**Density, volume per atom and formation energy for a set of crystals that contain cadmium**

Calculated density, volume per atom and formation energy are given for 7 crystals that contain cadmium, using PBEsol as implemented in VASP. Unlike the other columns, the mean atomic mass comes from the formula alone.

| crystal | structure | density (g/cm³) | volume per atom (Å³) | formation energy (eV/atom) | mean atomic mass (u) |
|---|---|---|---|---|---|
| Mg2CdCu3P4 | P-42m | 4.4 | 17.8 | −0.09 | 47.56 |
| Tl2CdGeTe4 | I-42m | 7.6 | 30.3 | −0.22 | 138.03 |
| BaCaCd2Si2 | Pmm2 | 4.8 | 26.6 | −0.30 | 76.40 |
| ZnCd2Hg3Te3Se3 | Cm | 6.9 | 30.4 | −0.30 | 125.97 |
| Ga4CdAu | Pmn2_1 | 8.5 | 19.2 | −0.03 | 98.05 |
| Cd4Hg4Te3Se4S | R3m | 6.8 | 30.3 | −0.31 | 123.92 |
| Zn3Cd5Se4S4 | Cm | 5.1 | 24.2 | −0.61 | 75.14 |

Where the mean atomic mass is higher, the volume per atom is usually larger too. For Tl2CdGeTe4 and ZnCd2Hg3Te3Se3, the trend is reversed: 138.03 u against 125.97 u in mean atomic mass, but 30.3 Å³ against 30.4 Å³ in volume per atom, so the volume per atom of Tl2CdGeTe4 is smaller. On average, volume per atom is 30.3 Å³ for the 3 crystals that contain tellurium and 21.9 Å³ for the rest. With 30.4 Å³, the volume per atom of ZnCd2Hg3Te3Se3 is the largest in the set. At the other end, Mg2CdCu3P4 has 17.8 Å³.